I used VASP 6.6.1 with AM05 to calculate the minimum direct gaps of 21 crystals that contain oxygen. The table collects the results. Before the calculations, the crystal structures had been relaxed with PBE. I did not calculate the mean atomic mass. It follows directly from the formula of each crystal.

| crystal | structure | minimum direct gap (eV) | mean atomic mass (u) |
|---|---|---|---|
| Al2O3 | R-3c | 5.804 | 20.4 |
| In2SiGeO7 | Cm | 2.261 | 40.2 |
| TiGeO4 | P-4m2 | 1.919 | 30.7 |
| Hf3SnO8 | I-42m | 3.658 | 65.2 |
| SiGeSnO6 | P2 | 2.765 | 35.0 |
| ZrHf3O8 | I-42m | 4.440 | 62.9 |
| MgCo2O4 | spinel | 0.705 | 29.5 |
| VPb2SbO6 | Amm2 | 1.567 | 68.3 |
| YTaO4 | P-4m2 | 2.723 | 55.6 |
| Ta2O5 | Pmmn | 2.798 | 63.1 |
| Ba2VSbO6 | Amm2 | 2.918 | 54.3 |
| LaGaB2O6 | R3 | 3.621 | 32.6 |
| TiWO5 | I4mm | 0.620 | 44.5 |
| Ta2O5 | Pbam | 2.888 | 63.1 |
| Hf3TiO8 | P-4m2 | 2.283 | 59.3 |
| MgTiO3 | R-3 | 3.527 | 24.0 |
| TiO2 | rutile | 1.759 | 26.6 |
| CaLaTlMoO6 | F-43m | 1.905 | 57.5 |
| TiSnO4 | Cmmm | 1.548 | 38.4 |
| HfGeO4 | P-4m2 | 0.943 | 52.5 |
| HfO2 | P4_2/nmc | 4.622 | 70.2 |

In this table the largest minimum direct gap belongs to Al2O3, with 5.804 eV, and the smallest minimum direct gap to TiWO5, with 0.620 eV. In these data the mean atomic mass shows no clear dependence on the minimum direct gap. A similar minimum direct gap does not mean a similar mean atomic mass here: VPb2SbO6 (1.567 eV) and TiSnO4 (1.548 eV) have a mean atomic mass of 68.3 u and 38.4 u.